**Mean nearest-neighbour distance, basal-plane product of resistivity and mean free path and basal-plane Drude plasma energy of crystals of space group I4/mmm: calculated values**

The table lists the mean nearest-neighbour distance, basal-plane product of resistivity and mean free path and basal-plane Drude plasma energy of 11 crystals of space group I4/mmm, as calculated with PBE in VASP.

```json
[
  {"crystal": "In3Sn", "mean nearest-neighbour distance (Å)": 3.3924, "basal-plane product of resistivity and mean free path (×10⁻¹⁶ Ω m²)": 8.9, "basal-plane Drude plasma energy (eV)": 8.579},
  {"crystal": "KNi2Se2", "mean nearest-neighbour distance (Å)": 2.5898, "basal-plane product of resistivity and mean free path (×10⁻¹⁶ Ω m²)": 10.6, "basal-plane Drude plasma energy (eV)": 3.520},
  {"crystal": "PtRu4", "mean nearest-neighbour distance (Å)": 2.6337, "basal-plane product of resistivity and mean free path (×10⁻¹⁶ Ω m²)": 4.4, "basal-plane Drude plasma energy (eV)": 8.150},
  {"crystal": "Li2Mg", "mean nearest-neighbour distance (Å)": 2.9286, "basal-plane product of resistivity and mean free path (×10⁻¹⁶ Ω m²)": 8.9, "basal-plane Drude plasma energy (eV)": 7.070},
  {"crystal": "NbNi3", "mean nearest-neighbour distance (Å)": 2.5713, "basal-plane product of resistivity and mean free path (×10⁻¹⁶ Ω m²)": 11.8, "basal-plane Drude plasma energy (eV)": 4.426},
  {"crystal": "Al3Mo2", "mean nearest-neighbour distance (Å)": 2.6545, "basal-plane product of resistivity and mean free path (×10⁻¹⁶ Ω m²)": 11.8, "basal-plane Drude plasma energy (eV)": 4.389},
  {"crystal": "Hf2Zn", "mean nearest-neighbour distance (Å)": 2.9150, "basal-plane product of resistivity and mean free path (×10⁻¹⁶ Ω m²)": 10.6, "basal-plane Drude plasma energy (eV)": 4.621},
  {"crystal": "YPd2Si2", "mean nearest-neighbour distance (Å)": 2.5497, "basal-plane product of resistivity and mean free path (×10⁻¹⁶ Ω m²)": 15.1, "basal-plane Drude plasma energy (eV)": 4.512},
  {"crystal": "BaRh2B2", "mean nearest-neighbour distance (Å)": 2.3820, "basal-plane product of resistivity and mean free path (×10⁻¹⁶ Ω m²)": 26.1, "basal-plane Drude plasma energy (eV)": 3.206},
  {"crystal": "HfAl3", "mean nearest-neighbour distance (Å)": 2.8264, "basal-plane product of resistivity and mean free path (×10⁻¹⁶ Ω m²)": 15.2, "basal-plane Drude plasma energy (eV)": 4.899},
  {"crystal": "LaMn2Si2", "mean nearest-neighbour distance (Å)": 2.5373, "basal-plane product of resistivity and mean free path (×10⁻¹⁶ Ω m²)": 24.3, "basal-plane Drude plasma energy (eV)": 2.627}
]
```

Where the basal-plane Drude plasma energy is higher, the mean nearest-neighbour distance is mostly larger too. One exception is given by PtRu4, whose basal-plane Drude plasma energy (8.150 eV) is higher than that of Hf2Zn (4.621 eV) while its mean nearest-neighbour distance (2.6337 Å) is smaller than that of Hf2Zn (2.9150 Å). The largest mean nearest-neighbour distance in the table is found for In3Sn (3.3924 Å), the smallest for BaRh2B2 (2.3820 Å).